## Calculated formation energy, maximum zone-centre phonon frequency without LO shift and minimum optical phonon frequency of crystals of two elements

The table below lists the formation energy, maximum zone-centre phonon frequency without LO shift and minimum optical phonon frequency of 9 crystals of two elements, all calculated with vdW-DF-cx in SIESTA.

```
crystal,formation energy (eV/atom),"max. phonon at Γ, no LO shift (cm⁻¹)",min. optical phonon at Γ (cm⁻¹)
TiO2 (P4_2/nmc),-3.2417,679.2,-103.19
Al4Ni3 (C2/m),-0.3849,374.6,123.16
LaMg3 (Fm-3m),-0.1165,252.8,177.04
NaPt2 (cubic Laves),-0.2529,241.4,75.19
In2Si (antifluorite),0.2388,184.6,105.36
YIn3 (Cu3Au type),-0.4839,168.3,95.87
MgIn3 (Cu3Au type),-0.0544,162.7,59.25
Au5Sn (R32),-0.0493,157.3,53.66
In2Ge (antifluorite),0.1112,104.5,92.98
```

As a rule, crystals with a higher formation energy have a lower maximum zone-centre phonon frequency without LO shift, though there are exceptions. Compared with YIn3, LaMg3 has the higher formation energy (−0.1165 eV/atom against −0.4839 eV/atom), yet its maximum zone-centre phonon frequency without LO shift of 252.8 cm⁻¹ is higher than the 168.3 cm⁻¹ of YIn3.

The same thing happens with In2Si and MgIn3. Although In2Si has a higher formation energy than MgIn3 (0.2388 eV/atom versus −0.0544 eV/atom), its maximum zone-centre phonon frequency without LO shift is higher (184.6 cm⁻¹ versus 162.7 cm⁻¹). The formation energy ranges from −3.2417 eV/atom for TiO2 up to 0.2388 eV/atom for In2Si. Look out for any negative numbers in this table. By convention, a negative phonon frequency represents an imaginary one, and that means the structure is not stable as it stands.